Crystals that contain germanium: elastic constant C44, elastic constant C13, maximum zone-centre phonon frequency without LO shift and density

The table holds the elastic constant C44, elastic constant C13, maximum zone-centre phonon frequency without LO shift and density of 15 crystals that contain germanium. All values are my own calculations with MACE-MPA-0, run in MACE.

| crystal | structure | C44 (GPa) | C13 (GPa) | max. phonon at Γ, no LO shift (cm⁻¹) | density (g/cm³) |
|---|---|---|---|---|---|
| LuNbSiGeO8 | I-4m2 | 80 | 139.30 | 984 | 5.9 |
| Hf3Ge3N8 | R-3m | 85 | 114.73 | 731 | 8.6 |
| Ge7Sn2C3 | P3m1 | 11 | 43.37 | 701 | 5.6 |
| V7GeSnC7 | P3m1 | 1 | 82.89 | 625 | 5.3 |
| FeNiGe2O6 | R-3 | 16 | 42.81 | 611 | 5.2 |
| Si14GePb | P-42m | 50 | 59.40 | 426 | 3.2 |
| W2Si3Ge | P4mm | 164 | 145.03 | 405 | 10.4 |
| WMoSi2Ge2 | P4/mmm | 137 | 89.69 | 378 | 9.2 |
| PdPt5Si5Ge | Pmm2 | 64 | 126.54 | 370 | 12.2 |
| GeS2 | I-42d | 21 | 20.11 | 351 | 3.0 |
| Mg3Si2GeSb6 | P31m | 7 | 30.26 | 328 | 4.0 |
| PdRuGe | P6_3/mmc | 51 | 177.17 | 248 | 10.9 |
| ZrPtGe2 | P4/nmm | 82 | 95.13 | 218 | 10.1 |
| HfTaGe2 | P4/mmm | 23 | 46.44 | 203 | 11.2 |
| GeSn2Pb2 | R3m | 7 | 25.83 | 167 | 6.7 |

On the whole, the elastic constant C44 is higher where the elastic constant C13 is higher. Compare V7GeSnC7 with GeS2: the first has the higher elastic constant C13 (82.89 GPa against 20.11 GPa) and still the lower elastic constant C44 (1 GPa against 21 GPa).

In this set the elastic constant C44 is lowest for V7GeSnC7 (1 GPa) and highest for W2Si3Ge (164 GPa). The 3 crystals that contain tin have a mean elastic constant C44 of 6 GPa, the others one of 65 GPa.